This table contains calculated Young's modulus and transverse speed of sound for 9 crystals of space group Cmcm. Method: PET-OMat-S. Code: UPET.

```
crystal   Young's modulus (GPa)  transverse speed of sound (km/s)
K2PdAs2                      27                             1.688
ThGa                         92                             1.918
VCo2SiGe                     93                             2.194
Ge                           83                             2.708
Zr3Te2Se                    136                             2.711
Li2FeO4                      59                             2.775
NiMoO4                      101                             2.973
Co3SiGe                     199                             3.136
CoRu                        314                             3.355
```

Of the crystals listed, CoRu has the highest Young's modulus (314 GPa) and K2PdAs2 the lowest (27 GPa). Crystals with a higher Young's modulus tend to have a higher transverse speed of sound. Counter to this, VCo2SiGe combines a higher Young's modulus than Li2FeO4 (93 GPa against 59 GPa) with a lower transverse speed of sound (2.194 km/s against 2.775 km/s). Averaged over the 3 crystals that contain cobalt, the Young's modulus is 202 GPa. The average over the others is 83 GPa.